# A comparison of distance to the site's neighbours, maximum atomic spin moment and change in volume per atom for point defects in crystals that contain oxygen

In the following table I have gathered the distance to the site's neighbours, maximum atomic spin moment and change in volume per atom of 6 point defects in crystals that contain oxygen, which were obtained from PBE+U calculations carried out in SIESTA.

| crystal | crystal structure | defect | mean distance to neighbours (Å) | max. spin moment of an atom (μB) | change in volume (%) |
|---|---|---|---|---|---|
| HfTi3O8 | P2/m | 12.5% Cl | 2.522 | 0.9 | 10.1 |
| ZrTiPb2O6 | Pmm2 | 16.7% N | 2.122 | 0.7 | 1.6 |
| Sr2HfTiO6 | I4/m | 8.33% N | 2.070 | 0.7 | 1.0 |
| MgZnO2 | R3m | Ni-doped, cell of 28 atoms | 2.011 | 1.8 | −0.1 |
| SrTiO3 | Cm | 25% V, +0.75% biaxial strain in the (11-20) plane | 1.966 | 1.0 | −0.4 |
| TiO2 | Fd-3m | Ga-doped, cell of 24 atoms | 1.852 | 0.1 | 0.1 |

Crystals with a larger change in volume per atom tend to have a larger distance to the site's neighbours as well, although this is a general tendency and not a strict rule. When Ga-doped TiO2 and Ni-doped MgZnO2 are compared, the tendency is reversed: Ga-doped TiO2 has the larger change in volume per atom, 0.1 % against −0.1 %, yet its distance to the site's neighbours is smaller, 1.852 Å against 2.011 Å. At 10.1 %, the change in volume per atom of HfTi3O8 with 12.5% Cl is the largest in the table, whereas SrTiO3 with 25% V has the smallest change in volume per atom, with −0.4 %.